For 10 films with (11-20) faces the table gives minimum direct gap, mean nearest-neighbour distance and ionisation energy. The numbers were calculated with LDA, run in CP2K.

```
crystal             crystal structure                     film  minimum direct gap (eV)  mean nearest-neighbour distance (Å)  ionisation energy (eV)
ZnCdSe2(11-20)                   P3m1                    4.1 Å                     2.46                               2.4028                   6.051
AgBr(11-20)                  wurtzite                    8.7 Å                     1.55                               2.5785                   6.549
GeTe(11-20)                         –  10 Å, Ge at the surface                     0.66                               2.7027                   4.974
Al2PN(11-20)                     P3m1                    3.5 Å                     2.70                               1.8909                   5.862
AlTlSeS(11-20)                    R3m                    7.3 Å                     0.94                               2.5042                   5.556
Y2O3(11-20)                     P-3m1                    5.5 Å                     2.32                               2.1542                   4.102
HgZnTe2(11-20)                    R3m                    8.9 Å                     1.25                               2.6286                   5.182
Zn3Cd2Se2S3(11-20)                R3m                    7.9 Å                     2.01                               2.3294                   6.071
Zn2SeS(11-20)                     R3m                    3.9 Å                     2.71                               2.2591                   5.929
CuCl(11-20)                  wurtzite                    3.7 Å                     1.78                               2.1836                   5.141
```

Crystals with a larger mean nearest-neighbour distance tend to have a smaller minimum direct gap, though not in every case. ZnCdSe2(11-20) breaks this: its mean nearest-neighbour distance is larger than that of CuCl(11-20), 2.4028 Å against 2.1836 Å, yet its minimum direct gap is larger, 2.46 eV against 1.78 eV. Zn2SeS(11-20) has the largest minimum direct gap in the table, 2.71 eV, while GeTe(11-20) has the smallest, 0.66 eV.